Calculated formation energy and volume per atom of crystals that contain molybdenum

The table below lists the formation energy and volume per atom of 9 crystals that contain molybdenum, calculated with MACE-MPA-0 in MACE. The column for mean atomic mass follows from each formula and is not an output of the calculations.

| crystal | mean atomic mass (u) | formation energy (eV/atom) | volume per atom (Å³) |
|---|---|---|---|
| CrMoB4 (Immm) | 31.9 | −0.314 | 8.37 |
| WMo2Si6 (C222) | 60.5 | −0.415 | 13.44 |
| Ti2WMoC2 (P3m1) | 66.6 | −0.503 | 12.37 |
| VMo (Cmmm) | 73.4 | −0.102 | 14.72 |
| CrW3MoN5 (P3m1) | 77.0 | −0.324 | 9.66 |
| AlRuMo2 (Heusler) | 80.0 | 0.164 | 15.11 |
| HfMoP2 (P-3m1) | 84.1 | −0.831 | 15.66 |
| AgMo (CsCl type) | 101.9 | 0.963 | 17.10 |
| PtRhMo2 (P3m1) | 122.5 | 0.017 | 15.38 |

Crystals with a larger volume per atom mostly have a higher mean atomic mass as well, though not in every case. Compare WMo2Si6 with CrW3MoN5. The volume per atom of WMo2Si6 is larger (13.44 Å³ against 9.66 Å³), yet its mean atomic mass (60.5 u) is lower than that of CrW3MoN5 (77.0 u). The 3 crystals that contain tungsten have a mean volume per atom of 11.82 Å³. The others average 14.39 Å³. AlRuMo2 and PtRhMo2 have nearly the same volume per atom (15.11 Å³ and 15.38 Å³) but clearly different mean atomic masses (80.0 u and 122.5 u).